## Crystals of space group P4/nmm: calculated density, elastic constant C13 and c-axis Drude plasma energy

This table gives density, elastic constant C13 and c-axis Drude plasma energy for 7 crystals of space group P4/nmm. The values are not measured. They were calculated with PBEsol, using the unnamed code.

```
crystal	density (g/cm³)	C13 (GPa)	c-axis Drude plasma energy (eV)
VSiGe	6.3	84	3.78
TiVGe	6.5	94	2.84
WSiAs	10.4	137	4.04
TaVN	12.0	168	3.15
TaNb	12.9	152	8.60
VAu	13.7	172	3.28
TaRuN	13.9	193	2.40
```

The density and the elastic constant C13 tend to rise together: a higher density usually goes with a higher elastic constant C13. Compare TaNb and TaVN. TaNb has the higher density, 12.9 g/cm³ against 12.0 g/cm³. Its elastic constant C13, however, is lower: 152 GPa against 168 GPa. The 3 crystals that contain tantalum have a mean density of 12.9 g/cm³. The mean for the other crystals is 9.2 g/cm³.